The values below were calculated, not measured. They cover work function and surface energy for 14 films with (10-10) faces and were obtained with PBEsol in GPAW.

| crystal | crystal structure | film | work function (eV) | surface energy (J/m²) |
|---|---|---|---|---|
| ZrHfC2(10-10) | R-3m | 5.7 Å | 3.955 | 4.065 |
| Ru(10-10) | hcp | 7.0 Å | 4.915 | 3.360 |
| ZrRuAs(10-10) | P-62m | 17.0 Å | 3.730 | 2.320 |
| CoPt(10-10) | R-3m | 5.4 Å | 5.115 | 2.293 |
| ZrTi2(10-10) | P6/mmm | 8.1 Å | 3.579 | 2.243 |
| YAgSi(10-10) | P-62m | 6.0 Å | 3.126 | 1.679 |
| ZnCu5(10-10) | P-3m1 | 6.6 Å | 4.574 | 1.623 |
| FeSe(10-10) | NiAs type | 6.4 Å | 4.889 | 0.784 |
| LiTlGe(10-10) | P6_3mc | 3.9 Å | 3.905 | 0.768 |
| LuTe(10-10) | NiAs type | 10.4 Å | 3.524 | 0.689 |
| LiMg2(10-10) | P-3m1 | 10.9 Å | 3.551 | 0.655 |
| SrCaMg4(10-10) | P6_3mc | 16.5 Å | 3.007 | 0.619 |
| NaLi6Sc(10-10) | R-3m | 7.2 Å | 2.780 | 0.473 |
| BaTaS3(10-10) | P6_3/mmc | 17.6 Å | 3.098 | 0.292 |

Of the crystals listed, CoPt(10-10) had the largest work function, 5.115 eV, and NaLi6Sc(10-10) the smallest work function, 2.780 eV. Where the surface energy was higher, the work function was mostly larger too. Against this tendency, ZrRuAs(10-10) had a higher surface energy than FeSe(10-10) (2.320 J/m² and 0.784 J/m²) but a smaller work function (3.730 eV and 4.889 eV). A similar surface energy (2.320 J/m² for ZrRuAs(10-10), 2.293 J/m² for CoPt(10-10)) did not mean a similar work function, which came out as 3.730 eV and 5.115 eV.